The table holds calculated median optical transition energy, refractive index at 193 nm, extinction coefficient at 193 nm and reflectance at 589 nm of 16 crystals that contain oxygen. Method: r2SCAN+rVV10 (shifted to the HSE06 gap). Program: VASP 6.6.1.

```
crystal     structure  median optical transition energy (eV)  refractive index at 193 nm  extinction coefficient at 193 nm  reflectance at 589 nm (%)
Ge2O3             R-3                                   9.07                        1.95                             0.739                       11.6
Ge3SnO6            R3                                   8.56                        2.00                             0.884                       12.1
LaFeO3           P4mm                                   8.55                        2.30                             1.851                       16.1
PdGeO3           C2/m                                   8.48                        3.07                             1.135                       13.6
ScFeO3           P4mm                                   8.32                        2.71                             0.949                       13.3
GeSnO3            R-3                                   8.18                        1.87                             0.829                       12.5
GeSn3O6            R3                                   7.70                        1.83                             0.821                       12.9
BiFeO3           P4mm                                   7.20                        2.60                             1.415                       18.2
Sn2O3             R-3                                   7.14                        1.78                             0.810                       13.5
SnPb5O8           P-1                                   6.53                        1.96                             1.561                       16.1
SiPb5O8           P-1                                   6.52                        2.04                             1.484                       17.8
GePb5O8           P-1                                   6.44                        1.97                             1.457                       18.0
Lu2Ge2O5        P-3m1                                   6.10                        2.08                             1.945                       23.7
Mg2ZnSn3O6         Pm                                   6.03                        2.00                             1.197                       19.0
Sc2Ge2O5        P-3m1                                   5.86                        2.51                             1.995                       21.9
In2Ge2O5        P-3m1                                   5.35                        2.08                             1.889                       25.3
```

A higher median optical transition energy mostly goes with a lower reflectance at 589 nm. LaFeO3 and GeSn3O6 break the trend. The median optical transition energy is higher for LaFeO3 (8.55 eV) than for GeSn3O6 (7.70 eV). The reflectance at 589 nm is higher for LaFeO3 (16.1 %) than for GeSn3O6 (12.9 %). Series with one element moving down a group: SiPb5O8 17.8 %, GePb5O8 18.0 %, SnPb5O8 16.1 %. The reflectance at 589 nm does not change in one direction throughout.